Minimum optical phonon frequency and Fermi velocity for a set of crystals that contain copper

The data set covers 8 crystals that contain copper. For each of them it gives the minimum optical phonon frequency and Fermi velocity, calculated with r2SCAN using the unnamed code.

| crystal | structure | min. optical phonon at Γ (cm⁻¹) | mean Fermi velocity (×10⁵ m/s) |
|---|---|---|---|
| CuPdSnSb | P3m1 | 103.12 | 9.4 |
| AlCuAg | P3m1 | 79.20 | 9.6 |
| AlCu2Au | Heusler | 152.76 | 13.1 |
| InCuAuSb | P3m1 | 77.95 | 10.1 |
| HfCuN2 | P3m1 | 79.76 | 2.5 |
| GaCuAg | P3m1 | 66.90 | 10.3 |
| Cu2AuSn | P3m1 | 35.84 | 9.4 |
| TiCu3 | Cu3Au type | 140.67 | 2.7 |

As far as this table goes, minimum optical phonon frequency does not follow Fermi velocity in any clear way. Averaged over the 3 crystals that contain gold, the Fermi velocity is 10.9 ×10⁵ m/s, against 6.9 ×10⁵ m/s for the rest. The highest Fermi velocity in the table belongs to AlCu2Au, at 13.1 ×10⁵ m/s, and the lowest to HfCuN2, at 2.5 ×10⁵ m/s.